Point defects in crystals that contain sulfur: maximum atomic spin moment, distance to the site's neighbours, gap between filled and empty levels and change in volume per atom

The table lists the maximum atomic spin moment, distance to the site's neighbours, gap between filled and empty levels and change in volume per atom of 6 point defects in crystals that contain sulfur, all calculated with PBEsol in VASP.

| crystal | crystal structure | defect | max. spin moment of an atom (μB) | mean distance to neighbours (Å) | gap between filled and empty levels (eV) | change in volume (%) |
|---|---|---|---|---|---|---|
| CsLaS2 | R-3m | As-doped, cell of 28 atoms | 0.30 | 3.0249 | 0.00 | 1.03 |
| Mg5SeS4 | I-4m2 | 12.5% P | 0.29 | 2.5251 | 0.00 | 1.30 |
| Sr2SnS4 | Ama2 | 12.5% Cl | 0.24 | 2.9282 | 0.00 | 2.69 |
| Mg3Se2S | Imm2 | Cu-doped, cell of 30 atoms | 0.33 | 2.3830 | 0.03 | -1.57 |
| NaCrS2 | R-3m | 7.14% P | 2.86 | 2.3256 | 0.09 | 0.08 |
| SiSeS | P1 | 8.33% P | 0.30 | 2.2490 | 0.48 | -1.14 |

The distance to the site's neighbours and the gap between filled and empty levels largely run against each other: a larger distance to the site's neighbours usually comes with a smaller gap between filled and empty levels.